Results on gap between filled and empty levels and distance to the site's neighbours for point defects in crystals that contain bismuth

Calculations with the unnamed code at the r2SCAN+D4 level have now been completed for 6 point defects in crystals that contain bismuth, and the table gives their gap between filled and empty levels and distance to the site's neighbours.

```
crystal,crystal structure,defect,gap between filled and empty levels (eV),mean distance to neighbours (Å)
Bi2Te2S,R-3m,"As-doped, cell of 35 atoms",0.683,2.963
Sr2Ca2BiSbO,I4mm,"As-doped, cell of 35 atoms",1.176,3.282
BaAgBi,P6_3/mmc,"K-doped, cell of 24 atoms",0.000,3.698
Bi2SeO2,I4/mmm,25% In,1.430,2.222
BiSeO,I4/mmm,"P-doped, cell of 30 atoms",0.000,2.205
Mg2BiAsO6,Cmcm,"S-doped, cell of 40 atoms",3.308,2.477
```

Similar distances to the site's neighbours do not mean similar gaps between filled and empty levels, as Bi2SeO2 with 25% In and P-doped BiSeO show with 2.222 Å and 2.205 Å against 1.430 eV and 0.000 eV. In this table, distance to the site's neighbours and gap between filled and empty levels show no clear relation to each other.